The rows hold 15 crystals that contain oxygen. Their band gaps are calculated values, obtained with r2SCAN in VASP 6.6.1. All crystal structures had been relaxed with PBEsol before these calculations. The mean atomic mass is not a calculated result. It follows from the formula.

| crystal | mean atomic mass (u) | band gap (eV) |
|---|---|---|
| ZrHfNb2O8 (Pm) | 49 | 0.0 |
| NbSbO4 (P4/mmm) | 46 | 0.0 |
| ErVO4 (I-4m2) | 47 | 0.0 |
| KYMo2O6 (P4/mmm) | 42 | 0.0 |
| Zr2TiN2O (I4/mmm) | 46 | 0.0 |
| TiIrO4 (P2_1/c) | 51 | 0.0 |
| MnO2 (P4_2/mnm) | 29 | 0.2 |
| ScGaIn2O6 (P-3m1) | 44 | 2.4 |
| BaTiO3 (Amm2) | 47 | 2.5 |
| Hf2SiSnO8 (Imm2) | 53 | 3.2 |
| MgGeO3 (Cmcm) | 29 | 3.5 |
| K3TaO8 (I-42m) | 36 | 3.9 |
| La4Zr2HfO12 (R-3) | 58 | 4.6 |
| Y2Ge2O7 (C2/m) | 40 | 4.7 |
| Zr3HfO8 (Pm) | 48 | 4.8 |

No clear link between mean atomic mass and band gap appears here.